# Crystals of space group P-31c: computed net spin moments per atom

For 10 crystals of space group P-31c we compute the net spin moments per atom with r2SCAN in VASP. The table gives the values. We take the crystal structures as relaxed with PBE+U and do not relax them again. Unlike the other columns, the mean atomic mass results from the formula alone.

| crystal | mean atomic mass (u) | net moment per atom (μB) |
|---|---|---|
| LaCrTeO6 | 46.1 | 0.333 |
| CaFeHgF6 | 45.6 | 0.059 |
| NaCaFeF6 | 25.9 | 0.556 |
| ZnCrCuF6 | 32.8 | 0.333 |
| VCdCuF6 | 37.9 | 0.222 |
| MgVAg5O6 | 54.7 | 0.000 |
| LiFePbF6 | 42.7 | 0.000 |
| MnAg5BiO6 | 69.2 | 0.000 |
| SrMgCoF6 | 31.6 | 0.333 |
| BaLiNiF6 | 35.2 | 0.111 |

The mean atomic mass barely separates LaCrTeO6 (46.1 u) from CaFeHgF6 (45.6 u), while the net spin moment per atom does: 0.333 μB against 0.059 μB. The table shows a tendency for the net spin moment per atom to decrease as the mean atomic mass increases. A comparison of LaCrTeO6 and BaLiNiF6 runs against this tendency. LaCrTeO6 has the higher mean atomic mass of the two (46.1 u against 35.2 u), while its net spin moment per atom (0.333 μB) is larger than that of BaLiNiF6 (0.111 μB).